### Longitudinal speed of sound and Poisson's ratio for a set of crystals that contain indium

CHGNet 0.3.0 calculations in the chgnet package give the longitudinal speed of sound and Poisson's ratio of the 14 crystals that contain indium listed here.

| crystal | longitudinal speed of sound (km/s) | Poisson's ratio |
|---|---|---|
| InCuTe2 (I-42d) | 2.743 | 0.4800 |
| LiInTe2 (I-42d) | 2.718 | 0.4721 |
| GdIn3 (Cu3Au type) | 2.854 | 0.4428 |
| InAs (wurtzite) | 2.735 | 0.4250 |
| AlIn3N4 (R3m) | 4.948 | 0.4107 |
| ScIn3N4 (R3m) | 4.864 | 0.3934 |
| InAs (zinc blende) | 2.963 | 0.3825 |
| InP (wurtzite) | 3.474 | 0.3672 |
| GaInN2 (P3m1) | 5.321 | 0.3550 |
| Y3InN4 (Cmmm) | 5.799 | 0.3469 |
| InAlN2 (Pmn2_1) | 6.389 | 0.3457 |
| InAlN2 (P3m1) | 6.699 | 0.3448 |
| InN (rock salt) | 4.230 | 0.3440 |
| InP (zinc blende) | 3.783 | 0.3403 |

Crystals with a higher longitudinal speed of sound mostly have a lower Poisson's ratio. GaInN2 and InP (zinc blende) run against this: GaInN2 has the higher longitudinal speed of sound (5.321 km/s against 3.783 km/s), yet its Poisson's ratio is higher (0.3550 against 0.3403). For the 7 crystals that contain nitrogen, the mean longitudinal speed of sound is 5.464 km/s. For the rest it is 3.039 km/s. The highest longitudinal speed of sound in the table belongs to InAlN2 (P3m1), 6.699 km/s, the lowest to LiInTe2, 2.718 km/s.